# Results: Drude plasma energy, Young's modulus and product of resistivity and mean free path for crystals with the Heusler structure that contain cobalt

For 7 crystals with the Heusler structure that contain cobalt I calculated the Drude plasma energy, Young's modulus and product of resistivity and mean free path with PBE, using VASP. The results are in the table.

```
crystal  Drude plasma energy (eV)  Young's modulus (GPa)  resistivity × mean free path (×10⁻¹⁶ Ω m²)
MnGaCo2                      2.18                    227                                        24.2
TiCo2Sn                      2.69                    202                                        26.9
Al2CoIr                      4.24                    240                                        16.3
MnCo2Si                      4.58                    282                                        13.0
AlFeCo2                      5.27                    257                                        13.2
Al2CoRu                      5.59                    281                                        10.3
Al2CoCu                      6.10                    167                                         8.0
```

MnCo2Si has the highest Young's modulus in the table, 282 GPa, and Al2CoCu has the lowest Young's modulus, 167 GPa. I see no clear relation between Young's modulus and product of resistivity and mean free path in this table.